### The shortest interatomic distance and volume per atom of crystals of two elements

In the following table I have gathered the shortest interatomic distance and volume per atom of 15 crystals of two elements, which were obtained from PBE calculations carried out in the unnamed code.

<table>
<tr><th>crystal</th><th>structure</th><th>shortest distance (Å)</th><th>volume per atom (Å³)</th></tr>
<tr><td>KI</td><td>rock salt</td><td>3.59</td><td>46.3</td></tr>
<tr><td>BiAs</td><td>zinc blende</td><td>2.90</td><td>37.7</td></tr>
<tr><td>TlBr</td><td>CsCl type</td><td>3.51</td><td>33.3</td></tr>
<tr><td>CdSe</td><td>zinc blende</td><td>2.68</td><td>29.7</td></tr>
<tr><td>SnS</td><td>rock salt</td><td>2.92</td><td>25.0</td></tr>
<tr><td>ZnS</td><td>P4_2/mnm</td><td>2.33</td><td>21.2</td></tr>
<tr><td>AuCl</td><td>CsCl type</td><td>2.96</td><td>20.0</td></tr>
<tr><td>Al2Au</td><td>Fm-3m</td><td>2.62</td><td>18.6</td></tr>
<tr><td>TeO2</td><td>P2_12_12_1</td><td>1.91</td><td>15.9</td></tr>
<tr><td>TiCo</td><td>CsCl type</td><td>2.59</td><td>13.3</td></tr>
<tr><td>HfC</td><td>rock salt</td><td>2.33</td><td>12.6</td></tr>
<tr><td>HfO2</td><td>P2_1/c</td><td>2.05</td><td>11.8</td></tr>
<tr><td>WC</td><td>P-6m2</td><td>2.21</td><td>10.5</td></tr>
<tr><td>TiC</td><td>rock salt</td><td>2.17</td><td>10.2</td></tr>
<tr><td>VO2</td><td>rutile</td><td>1.92</td><td>9.9</td></tr>
</table>

Crystals with a larger shortest interatomic distance tend to have a larger volume per atom as well, although this is a general tendency and not a strict rule. WC does not follow this trend, however: its shortest interatomic distance is larger than that of TeO2 (2.21 Å against 1.91 Å), yet its volume per atom, 10.5 Å³, is smaller than the 15.9 Å³ of TeO2. Likewise, when AuCl is compared with CdSe, the shortest interatomic distance is larger for AuCl (2.96 Å rather than 2.68 Å), and yet its volume per atom is smaller (20.0 Å³ rather than 29.7 Å³). Taking only the 3 crystals that contain oxygen, the mean shortest interatomic distance is 1.96 Å, while for the remaining crystals it is 2.73 Å.